# Films with (100) faces, calculated electron affinity, surface energy and minimum direct gap

The table below holds electron affinity, surface energy and minimum direct gap for 14 films with (100) faces. All values were calculated with LDA using CP2K 2026.2.

```
crystal          crystal structure    film  electron affinity (eV)  surface energy (J/m²)  minimum direct gap (eV)
SiO2(100)                   rutile  12.7 Å                    4.17                   1.74                    4.857
Al2O3(100)                    C2/m  22.7 Å                    2.56                   0.94                    4.704
LaAlO3(100)                 I4/mcm  10.8 Å                    3.06                   1.69                    3.499
ZrO2(100)                 P4_2/nmc  10.8 Å                    2.71                   1.53                    3.375
SiGeO4(100)                P-42_1m   8.6 Å                    5.58                   1.49                    3.183
TiO2(100)                     Pbcn   6.8 Å                    5.55                   1.63                    2.540
BSbO4(100)                     I-4   9.6 Å                    4.23                   1.19                    2.530
HgSO4(100)                  Pmn2_1   9.8 Å                    6.44                   0.48                    1.810
Sc2GeS4(100)                 I-4m2   5.2 Å                    4.27                   0.43                    1.668
Zn5TeS4(100)                 I-4m2   5.8 Å                    3.87                   0.60                    1.444
AlGa4Sb5(100)                 Imm2   4.3 Å                    3.97                   0.56                    1.220
Al2InSbAs2(100)               Imm2   8.4 Å                    4.21                   0.70                    1.130
Sn2SeS(100)                 Pmn2_1   6.2 Å                    4.49                   0.56                    0.852
TiSiO4(100)                   Cmmm  15.7 Å                    6.99                   1.15                    0.836
```

SiO2(100) has the highest surface energy in the table, 1.74 J/m². Sc2GeS4(100) has the lowest, 0.43 J/m². Where the minimum direct gap is larger, the surface energy is mostly higher too. Counterexample: minimum direct gap of HgSO4(100) is larger than that of TiSiO4(100) (1.810 eV, 0.836 eV), yet the surface energy of HgSO4(100) is lower (0.48 J/m², 1.15 J/m²). Pair Sn2SeS(100)/TiSiO4(100). Minimum direct gap: 0.852 eV/0.836 eV, nearly equal. Surface energy: 0.56 J/m²/1.15 J/m², clearly apart.